Crystals of space group Cmmm that contain aluminium: density, formation energy and volume per atom

For this table we took 15 crystals of space group Cmmm that contain aluminium and ran r2SCAN calculations in VASP to get their density, formation energy and volume per atom. Mean atomic mass was taken straight from the formula rather than from the calculations. The calculations said nothing about whether all of these crystals can be made. A few of them exist only on paper.

```
crystal	density (g/cm³)	mean atomic mass (u)	formation energy (eV/atom)	volume per atom (Å³)
MgAl2	2.44	26.1	0.0141	17.756
TiNbAl6	4.01	37.8	-0.4606	15.684
TiAl6Mo	4.20	38.2	-0.4148	15.119
Al4Sb3N	4.97	60.9	0.4164	20.350
Al4Sb3P	5.15	63.0	0.2499	20.334
Al4Sb3As	5.44	68.5	0.2742	20.903
ScAlGa2N4	5.75	33.4	-0.9899	9.647
AlWSe2S2	5.80	72.1	-0.5512	20.650
Mn4AlInB4	6.36	40.5	-0.2239	10.566
Al6NiCu2Ru3	6.96	54.2	-0.6386	12.940
Al6Co2RhRu3	7.51	57.2	-0.7733	12.637
TaNbAl10Pt4	9.03	82.7	-0.6661	15.212
Al4NiPt2Rh	10.19	82.5	-0.9540	13.441
Al6CuPt3Ir2	11.95	99.6	-0.8984	13.845
Al3Au5	13.48	133.2	-0.2461	16.416
```

We saw volume per atom follow formation energy in the main, so that a higher formation energy usually went with a larger volume per atom. Mn4AlInB4 and TaNbAl10Pt4 were among the cases that broke the trend. With -0.2239 eV/atom, Mn4AlInB4 had a formation energy that was higher than the -0.6661 eV/atom of TaNbAl10Pt4, and still its volume per atom of 10.566 Å³ was smaller than the 15.212 Å³ of TaNbAl10Pt4. We grouped together the 3 crystals that contain antimony. Their volume per atom averaged 20.529 Å³, while the other crystals averaged 14.493 Å³.